Computed maximum shift of a host atom, outward shift of the neighbours and density of states near the Fermi level of point defects in crystals that contain tin

All values in the following table come from PBE calculations in VASP 6.6.1 and give the maximum shift of a host atom, outward shift of the neighbours and density of states near the Fermi level of 8 point defects in crystals that contain tin.

| crystal | crystal structure | defect | max. shift of a host atom (Å) | mean outward shift of neighbours (Å) | DOS within 0.4 eV of the Fermi level (states/eV per atom) |
|---|---|---|---|---|---|
| ZrSnTe | P4/nmm | Sn-on-Zr antisite, cell of 24 atoms | 0.138 | 0.1 | 0.3 |
| SnGeSiC | P3m1 | Ge-on-Si antisite, cell of 36 atoms | 0.063 | 0.1 | 0.1 |
| NbSnS2 | P6_3/mmc | Nb vacancy, cell of 31 atoms | 0.122 | 0.0 | 0.5 |
| TaSi3SnC3 | Pmm2 | Sn vacancy, cell of 31 atoms | 0.163 | 0.0 | 0.4 |
| InAuPd3Sn | P3m1 | In vacancy, cell of 35 atoms | 0.465 | 0.0 | 0.4 |
| Ge2Sn | P3m1 | Ge-on-Sn antisite (site 2 of 2), cell of 24 atoms | 0.151 | −0.1 | 0.1 |
| SiGe4Sn3 | P3m1 | Sn vacancy (site 1 of 3), cell of 31 atoms | 0.392 | −0.3 | 0.2 |
| TaSiSnC | Pmm2 | Sn vacancy, cell of 31 atoms | 1.507 | −0.5 | 0.4 |

As a rule of thumb for this table, a larger outward shift of the neighbours goes along with a smaller maximum shift of a host atom, though not in every case. The tendency does not hold for the In vacancy in InAuPd3Sn and the Ge-on-Sn antisite in Ge2Sn. Although the outward shift of the neighbours of the In vacancy in InAuPd3Sn is larger (0.0 Å against −0.1 Å), its maximum shift of a host atom is larger than that of the Ge-on-Sn antisite in Ge2Sn (0.465 Å against 0.151 Å).